The volume per atom and band gap shown for these 20 crystals that contain sodium come from PBE calculations run in SIESTA 5.4.2. Some of these crystals exist only on paper, and calculations of this kind do not show which of them can be made.

\begin{tabular}{lrr}
\hline
crystal & volume per atom (Å³) & band gap (eV) \\
\hline
Na2Bi2S3O (Imm2) & 22.35 & 0.3 \\
Na2SeO (P-6m2) & 19.83 & 0.2 \\
NaLiTaO2 (P3m1) & 12.88 & 0.0 \\
Na3AsSe4 (P-42\_1c) & 25.97 & 0.3 \\
NaWO3 (cubic perovskite) & 12.04 & 0.0 \\
NaNbO3 (cubic perovskite) & 12.62 & 1.5 \\
Na3AsS4 (P-42\_1c) & 22.87 & 1.3 \\
NaAu (CsCl type) & 20.99 & 0.0 \\
NaLaZn2Ag2 (Cm) & 22.55 & 0.0 \\
Na3ScCl4F2 (I4/mmm) & 29.19 & 4.2 \\
CsRbNa4B2O6 (Pmm2) & 14.58 & 3.1 \\
Na3TiF8 (Cmcm) & 14.65 & 0.0 \\
Na3LiC4 (Pmm2) & 16.66 & 3.2 \\
Na2S (antifluorite) & 23.96 & 2.5 \\
NaLaO2 (I4\_1/amd) & 16.89 & 3.2 \\
NaLiNbO2 (Cm) & 13.02 & 0.0 \\
Na2ClF (P4/mmm) & 18.94 & 5.1 \\
Na2Se (antifluorite) & 26.94 & 2.1 \\
NaPN2 (I-42d) & 11.16 & 4.5 \\
Na5BrCl4 (I4/mmm) & 24.25 & 4.7 \\
\hline
\end{tabular}

The volume per atom ranges from 11.16 Å³ for NaPN2 to 29.19 Å³ for Na3ScCl4F2. The volume per atom and the band gap vary here without a clear connection.